Computed values of minimum optical phonon frequency, density, maximum zone-centre phonon frequency without LO shift and volume per atom for crystals of two elements

In the table that follows, 8 crystals of two elements are listed together with their minimum optical phonon frequency, density, maximum zone-centre phonon frequency without LO shift and volume per atom, as calculated with PBEsol in VASP.

<table>
<tr><th>crystal</th><th>min. optical phonon at Γ (cm⁻¹)</th><th>density (g/cm³)</th><th>max. phonon at Γ, no LO shift (cm⁻¹)</th><th>volume per atom (Å³)</th></tr>
<tr><td>GeO2 (C222_1)</td><td>−67.3</td><td>3.5</td><td>1030.41</td><td>16.319</td></tr>
<tr><td>CoB4 (Pnnm)</td><td>151.5</td><td>4.8</td><td>915.88</td><td>7.059</td></tr>
<tr><td>SiC (Amm2)</td><td>174.3</td><td>3.1</td><td>887.41</td><td>10.877</td></tr>
<tr><td>NaS (P6_3/mmc)</td><td>64.7</td><td>2.1</td><td>441.26</td><td>21.576</td></tr>
<tr><td>AlNi3 (Cu3Au type)</td><td>212.2</td><td>7.7</td><td>342.90</td><td>10.893</td></tr>
<tr><td>MgTa3 (Pm-3n)</td><td>25.0</td><td>13.2</td><td>321.37</td><td>17.891</td></tr>
<tr><td>Ta7Ir (Pm-3)</td><td>101.5</td><td>17.5</td><td>243.28</td><td>17.341</td></tr>
<tr><td>Tl2Ru (Fddd)</td><td>−49.3</td><td>13.9</td><td>202.68</td><td>20.271</td></tr>
</table>

The density and the maximum zone-centre phonon frequency without LO shift are broadly related in the opposite sense, a higher density usually going with a lower maximum zone-centre phonon frequency without LO shift. An exception is provided by GeO2 and NaS. The density is higher for GeO2, at 3.5 g/cm³ compared with 2.1 g/cm³, yet the maximum zone-centre phonon frequency without LO shift of GeO2 is higher, at 1030.41 cm⁻¹ compared with 441.26 cm⁻¹. The values of the density extend from 2.1 g/cm³, obtained for NaS, up to 17.5 g/cm³, obtained for Ta7Ir. In the table, imaginary phonon frequencies are listed as negative values, and any such value indicates that the structure is not stable in the form considered.